# Computed work function and density of states near the Fermi level of selected films that contain boron

VASP calculations at the PBE level gave the work function and density of states near the Fermi level of 12 films that contain boron shown in the table. Structural relaxation had been carried out beforehand with PBEsol.

| crystal | crystal structure | film | work function (eV) | DOS within 0.2 eV of the Fermi level (states/eV per atom) |
|---|---|---|---|---|
| AlB2(10-11) | – | 12 Å, Al at the surface | 4.5 | 0.1 |
| RuB2(100) | Pmmn | 11.4 Å | 5.0 | 0.3 |
| CaGeBP(100) | – | 8 Å, Ge at the surface | 3.7 | 0.3 |
| Ti2BC(100) | P2_1/m | 8.7 Å | 3.1 | 0.4 |
| YB2(11-20) | P6/mmm | 8.2 Å | 3.0 | 0.4 |
| Ta2BP(11-20) | R-3m | 10.0 Å | 4.4 | 0.4 |
| Fe2CoNi3B6(010) | – | 9 Å, Co at the surface | 5.1 | 0.5 |
| Ni2B(101) | I4/mcm | 4.8 Å | 5.0 | 0.5 |
| YNi2B2C(100) | I4/mmm | 5.3 Å | 4.0 | 0.5 |
| ScTaB2(100) | Pmn2_1 | 9.4 Å | 3.6 | 0.5 |
| TiB(001) | Pnma | 11.3 Å | 3.7 | 0.7 |
| Zr6BCN2(0001) | – | 10 Å, B at the surface | 4.9 | 0.8 |

The work function is largest for Fe2CoNi3B6(010) (5.1 eV) and smallest for YB2(11-20) (3.0 eV). The values show no clear connection between work function and density of states near the Fermi level. For the 3 crystals that contain nickel, the mean work function is 4.7 eV. The rest have a mean of 4.0 eV.